**Computed band gap and ionisation energy of selected films that contain aluminium**

The table below lists the band gap and ionisation energy of 14 films that contain aluminium. All values were calculated with HSE06 in the unnamed plane-wave code.

```json
[
  {"crystal": "ZnAl4As4Se(11-20)", "crystal structure": "R3m", "film": "6.0 Å", "band gap (eV)": 1.0, "ionisation energy (eV)": 5.763},
  {"crystal": "Al2CuAgTe4(100)", "crystal structure": "I-42m", "film": "6.1 Å", "band gap (eV)": 1.4, "ionisation energy (eV)": 5.642},
  {"crystal": "GaAlAs2(110)", "crystal structure": "I-42d", "film": "14.0 Å", "band gap (eV)": 1.4, "ionisation energy (eV)": 5.574},
  {"crystal": "Al2Ga3SbP4(11-20)", "crystal structure": "R3m", "film": "7.9 Å", "band gap (eV)": 1.5, "ionisation energy (eV)": 5.506},
  {"crystal": "AlCu2BS4(100)", "crystal structure": "I-4", "film": "10.1 Å", "band gap (eV)": 1.8, "ionisation energy (eV)": 6.247},
  {"crystal": "GaAlSb2(110)", "crystal structure": "I-42d", "film": "4.3 Å", "band gap (eV)": 1.8, "ionisation energy (eV)": 5.382},
  {"crystal": "AlAgHg2S4(100)", "crystal structure": "I-42m", "film": "8.6 Å", "band gap (eV)": 2.5, "ionisation energy (eV)": 6.918},
  {"crystal": "Mg2AlAgS4(100)", "crystal structure": "I-42m", "film": "8.5 Å", "band gap (eV)": 2.5, "ionisation energy (eV)": 6.912},
  {"crystal": "AlAgO2(10-10)", "crystal structure": "P6_3/mmc", "film": "10.0 Å", "band gap (eV)": 2.5, "ionisation energy (eV)": 5.874},
  {"crystal": "AlCuO2(10-10)", "crystal structure": "P6_3/mmc", "film": "4.9 Å", "band gap (eV)": 2.8, "ionisation energy (eV)": 5.428},
  {"crystal": "ZnAlNO(100)", "crystal structure": "Pca2_1", "film": "13.7 Å", "band gap (eV)": 3.0, "ionisation energy (eV)": 6.172},
  {"crystal": "SrAlGaSe4(101)", "crystal structure": "P4/nbm", "film": "4.8 Å", "band gap (eV)": 3.3, "ionisation energy (eV)": 6.224},
  {"crystal": "SrAlGaS4(101)", "crystal structure": "P4/nbm", "film": "9.2 Å", "band gap (eV)": 3.6, "ionisation energy (eV)": 6.704},
  {"crystal": "Sr3Al2O6(101)", "crystal structure": "I4/mmm", "film": "7.4 Å", "band gap (eV)": 3.8, "ionisation energy (eV)": 5.507}
]
```

Among the crystals in the table, AlAgHg2S4(100) has the highest ionisation energy (6.918 eV) and GaAlSb2(110) has the lowest ionisation energy (5.382 eV). In this table, the ionisation energy and the band gap show no clear relation to each other.